## Calculated volume per atom, transverse speed of sound and elastic constant C33 for crystals of four elements

The table below lists the volume per atom, transverse speed of sound and elastic constant C33 of 19 crystals of four elements. All values were calculated with PET-OMAD-S in UPET.

```
crystal             volume per atom (Å³)  transverse speed of sound (km/s)  C33 (GPa)
TaNbVC2 (R3m)                       11.7                              3.36        392
Ga4SbAs2P (I-42m)                   23.3                              2.73         96
HfVCN (R3m)                         10.2                              4.01        466
Ga2In2Sb3As (R3m)                   30.0                              1.98         93
TaNbWC3 (I4mm)                      10.7                              3.36        589
HfVWC3 (P3m1)                       10.3                              3.84        478
Ga2InBi2Sb (P3m1)                   32.6                              1.63         75
Ta6AlSiC4 (P-6m2)                   12.9                              3.02        339
YSc2AlN4 (I4/mmm)                   11.4                              5.31        439
Ca4In4SbAs3 (R3m)                   27.6                              2.49         80
BaAgTeF (P4/nmm)                    24.0                              1.52         45
Nb4AlRuC2 (P-3m1)                   13.9                              3.47        355
Si5Ge4Sn3C4 (P3m1)                  17.4                              3.08        214
Sc3Ga3WO12 (R3)                     10.8                              2.82        310
TaNbSi2C4 (P3m1)                    12.2                              3.34        366
Zr2NbCN2 (P3m1)                     11.6                              4.40        395
Sr2H2BrCl (P4mm)                    19.9                              2.28         41
Ga2InSbAs2 (I-4m2)                  26.4                              2.27         80
In3BAs2P2 (R3m)                     23.1                              2.34        148
```

As a rule, crystals with a higher elastic constant C33 have a smaller volume per atom, though the tendency is not strict. One exception is Ga2In2Sb3As. Its elastic constant C33 is higher than that of Sr2H2BrCl (93 GPa against 41 GPa), yet its volume per atom is larger (30.0 Å³ against 19.9 Å³). Comparing TaNbVC2 with Sc3Ga3WO12 gives one more exception: TaNbVC2 has a higher elastic constant C33, 392 GPa against 310 GPa, yet a larger volume per atom, 11.7 Å³ against 10.8 Å³. The 5 crystals that contain antimony have a mean volume per atom of 28.0 Å³. For the others the mean is 14.3 Å³. Of the crystals listed, Ga2InBi2Sb has the largest volume per atom, at 32.6 Å³, and HfVCN has the smallest volume per atom, at 10.2 Å³.